For 11 films with (010) faces, the electron affinity, minimum direct gap and ionisation energy were determined by calculation. The method was LDA and the code was VASP. All structures had been optimised with PBEsol before the present calculations.

| crystal | crystal structure | film | electron affinity (eV) | minimum direct gap (eV) | ionisation energy (eV) |
|---|---|---|---|---|---|
| SrCaH4(010) | Pmc2_1 | 13.9 Å | 1.418 | 2.7 | 4.05 |
| MgSnO2(010) | P2_1/m | 7.0 Å | 3.201 | 1.7 | 4.88 |
| BiSbTe2Se(010) | Cm | 8.5 Å | 4.515 | 0.5 | 4.90 |
| Sb4Te3Se3(010) | C2/m | 4.2 Å | 3.959 | 1.3 | 5.26 |
| Cd5Te4Se(010) | R3m | 9.1 Å | 4.235 | 1.3 | 5.52 |
| Al4SbAs2P(010) | Cm | 4.1 Å | 3.979 | 1.9 | 5.75 |
| CsRbSiI5Br(010) | Imm2 | 15.9 Å | 5.533 | 0.2 | 5.76 |
| CsI3(010) | Pnma | 10.2 Å | 4.007 | 1.8 | 5.76 |
| LiGaS2(010) | Pna2_1 | 15.8 Å | 3.771 | 2.8 | 6.54 |
| HfSnO4(010) | Cmmm | 6.8 Å | 5.291 | 2.6 | 7.88 |
| TiO2(010) | Pbca | 13.8 Å | 5.868 | 2.2 | 8.09 |

A higher ionisation energy is, for the most part, accompanied by a larger electron affinity. Comparing LiGaS2(010) with BiSbTe2Se(010) illustrates a departure from the trend. With an ionisation energy of 6.54 eV against 4.90 eV, LiGaS2(010) might be expected to follow the pattern, yet its electron affinity of 3.771 eV is smaller than the 4.515 eV found for BiSbTe2Se(010). Values of the ionisation energy range from 4.05 eV for SrCaH4(010) to 8.09 eV for TiO2(010). Among the 3 crystals that contain oxygen, the mean ionisation energy is 6.95 eV. The remaining crystals have a mean of 5.44 eV.